## Table of Poisson's ratio and volume per atom for crystals of space group I4/mmm

The table below lists the Poisson's ratio and volume per atom of 8 crystals of space group I4/mmm, calculated with r2SCAN in the unnamed code.

```
crystal   Poisson's ratio  volume per atom (Å³)
TaNb6               0.418                  18.0
TaNbGe              0.362                  17.3
YAg2B2C             0.330                  13.7
NbAl5Ir2            0.233                  14.9
YSc2InN4            0.230                  12.6
Zr2HfCN2            0.212                  12.2
VSi2                0.200                  12.6
C                   0.108                   6.0
```

If you compare the volume per atom and the Poisson's ratio column, you will see that a larger volume per atom mostly goes with a higher Poisson's ratio. One exception is NbAl5Ir2, whose volume per atom of 14.9 Å³ is larger than the 13.7 Å³ of YAg2B2C, whilst its Poisson's ratio, 0.233, is lower than 0.330.

Among the crystals in the table, 3 contain niobium. Their mean Poisson's ratio is 0.338, compared with 0.216 for all others. Of all crystals in the table, TaNb6 has the highest Poisson's ratio (0.418), and C has the lowest Poisson's ratio (0.108).